Here are calculated maximum gap near the Fermi level, change in volume per atom and distance to the site's neighbours for 8 point defects in crystals that contain germanium. The calculations were done with PBE in CP2K 2026.2.

\begin{tabular}{lrrrrr}
\hline
crystal & crystal structure & defect & max. gap near the Fermi level (eV) & change in volume (\%) & mean distance to neighbours (Å) \\
\hline
GeSn3Te4 & Cm & 25\% As, +1.2\% biaxial strain in the (10-10) plane & 0.223 & -3.83 & 3.136 \\
Si4Ge5Sn & Cm & As-doped, cell of 30 atoms & 0.249 & 0.66 & 2.542 \\
SiGeO4 & C2 & F-doped, cell of 36 atoms & 3.814 & 3.24 & 1.806 \\
Ge2SnTe2Se & P3m1 & Sb-doped, cell of 24 atoms & 0.377 & -1.09 & 2.799 \\
Si2Ge & P3m1 & As-doped, cell of 24 atoms & 0.203 & 0.57 & 2.499 \\
Si5Ge & P3m1 & C-doped, cell of 36 atoms & 0.506 & -3.81 & 2.006 \\
Si2Ge3 & Cm & As-doped, cell of 30 atoms & 0.366 & 0.63 & 2.504 \\
Si7Ge & P-43m & B-doped, cell of 64 atoms & 0.474 & -1.68 & 2.081 \\
\hline
\end{tabular}

Where the distance to the site's neighbours is larger, the maximum gap near the Fermi level is usually smaller. One exception is Sb-doped Ge2SnTe2Se: its distance to the site's neighbours is larger than that of As-doped Si2Ge (2.799 Å against 2.499 Å), yet its maximum gap near the Fermi level is larger (0.377 eV against 0.203 eV). Of all entries, F-doped SiGeO4 has the largest maximum gap near the Fermi level, at 3.814 eV, and As-doped Si2Ge has the smallest, at 0.203 eV.